Crystals with the bcc structure, calculated density and volume per atom

Below are density and volume per atom of 10 crystals with the bcc structure. All values were calculated with r2SCAN+rVV10 in VASP 6.6.1.

```
crystal  density (g/cm³)  volume per atom (Å³)
Cu                  9.26                  11.4
Ir                 21.66                  14.7
Mo                 10.21                  15.6
W                  19.20                  15.9
Ti                  4.64                  17.1
Au                 18.80                  17.4
Nb                  8.63                  17.9
Mg                  1.81                  22.3
Zr                  6.66                  22.7
Rb                  1.50                  94.3
```

The density of Ir, 21.66 g/cm³, is the highest in the table. That of Rb, 1.50 g/cm³, is the lowest. Density tends to be lower where volume per atom is larger.

One exception: the volume per atom of W is larger than that of Cu, 15.9 Å³ against 11.4 Å³, yet its density, 19.20 g/cm³, is higher than 9.26 g/cm³. W is denser than Cu despite its larger volume per atom. Its atoms are heavier on average: 183.84 u against 63.55 u.